How crystals with the bcc structure compare in density and volume per atom

For 11 crystals with the bcc structure, the density and volume per atom were calculated with RPBE in the unnamed code, and the table gathers the results.

```
crystal,density (g/cm³),volume per atom (Å³)
Ge,6.08,19.84
Lu,9.33,31.14
Na,0.97,39.26
Bi,10.67,32.52
Ca,1.50,44.53
Mg,1.70,23.69
Ba,3.34,68.34
Hf,12.90,22.97
Cs,1.68,131.57
Pt,20.13,16.09
Mo,9.96,16.00
```

In most rows, density and volume per atom pull in opposite directions: a higher density usually comes with a smaller volume per atom. The rule does not hold for every pair. Bi has a higher density than Ge (10.67 g/cm³ against 6.08 g/cm³), yet a larger volume per atom (32.52 Å³ against 19.84 Å³). Bi packs its atoms less tightly than Ge does, yet it is the denser crystal. The explanation lies in the mean atomic mass, 209.0 u for Bi and 72.6 u for Ge. Divided by the volume per atom, the heavier atoms give Bi the higher density. Ba and Na likewise do not follow the rule. The density of Ba is 3.34 g/cm³ and thus higher than that of Na at 0.97 g/cm³, whereas the volume per atom of Ba, 68.34 Å³, is larger than that of Na, 39.26 Å³. Density is mean atomic mass over volume per atom. For Ba the mass term wins: its atoms average 137.3 u against 23.0 u for Na, which more than makes up for its larger volume per atom and makes it the denser of the two.